Table of mean nearest-neighbour distance and formation energy for crystals of four elements

Listed below are 12 crystals of four elements with their mean nearest-neighbour distance and formation energy. All values were calculated with PBEsol in GPAW.

```
crystal,structure,mean nearest-neighbour distance (Å),formation energy (eV/atom)
Si2Ge2SnC,Imm2,2.231,0.3668
MgMn3Cd2Te6,P4/mmm,2.894,-0.1402
ZnNiAuPd,F-43m,2.616,-0.1925
HgPb3Te3Se,P4/mmm,3.077,-0.2941
Co2NiPdGe4,Pm,2.354,-0.3745
Cd2Sn2SeS3,Pm,2.760,-0.4774
SrLiAl3P4,P-43m,2.414,-0.5298
Co2NiPtSi4,Pm,2.286,-0.6501
Hf2Ta2NbC5,Imm2,2.235,-0.8144
Y3Al2InN6,P3m1,2.057,-1.1246
TiNb3CN3,P4/mmm,2.177,-1.2152
Sr2ZnTeO6,C2/m,2.058,-2.1106
```

Of all crystals listed, Si2Ge2SnC has the highest formation energy, at 0.3668 eV/atom, and Sr2ZnTeO6 the lowest, at -2.1106 eV/atom. The formation energy and the mean nearest-neighbour distance broadly rise together: the crystals with a higher formation energy mostly have a larger mean nearest-neighbour distance. An exception is seen with Si2Ge2SnC and Cd2Sn2SeS3: Si2Ge2SnC has the higher formation energy (0.3668 eV/atom against -0.4774 eV/atom), yet its mean nearest-neighbour distance (2.231 Å) is smaller than that of Cd2Sn2SeS3 (2.760 Å).